We calculated the mean nearest-neighbour distance and maximum atomic spin moment of 13 crystals that contain tellurium using PBE+D3(BJ) as implemented in VASP 6.6.1. The table below collects the values. The column of mean atomic masses derived from the formulas, not from the calculations.

| crystal | mean nearest-neighbour distance (Å) | mean atomic mass (u) | max. spin moment of an atom (μB) |
|---|---|---|---|
| Nb2Mo2Te3Se5 (P3m1) | 2.612 | 96.3 | 0.27 |
| Re4Te3Se5 (P3m1) | 2.565 | 126.9 | 0.40 |
| MnBi2Te4 (R-3m) | 2.974 | 140.5 | 4.17 |
| VW3Te4S4 (P3m1) | 2.505 | 103.4 | 0.64 |
| V2TeS3 (Imm2) | 2.387 | 54.3 | 0.62 |
| VSbTe4 (P-6m2) | 2.870 | 113.9 | 0.91 |
| VGaTe4 (P2/m) | 2.716 | 105.2 | 1.20 |
| V2Mo2TeS7 (P3m1) | 2.400 | 53.8 | 0.77 |
| Fe4Te3S (Pmm2) | 2.397 | 79.8 | 2.02 |
| ZrHfVTe6 (P3m1) | 2.817 | 120.7 | 1.40 |
| V2TeSe3 (Pmn2_1) | 2.507 | 77.7 | 0.81 |
| VTeBrCl (Imm2) | 2.492 | 73.5 | 1.82 |
| VW3Te2Se6 (P3m1) | 2.557 | 111.0 | 0.84 |

No clear link between the maximum atomic spin moment and the mean nearest-neighbour distance emerged from these values. The mean maximum atomic spin moment was 0.58 μB for the 4 crystals that contain selenium and 1.51 μB for the remainder. The largest maximum atomic spin moment belonged to MnBi2Te4 (4.17 μB), the smallest to Nb2Mo2Te3Se5 (0.27 μB).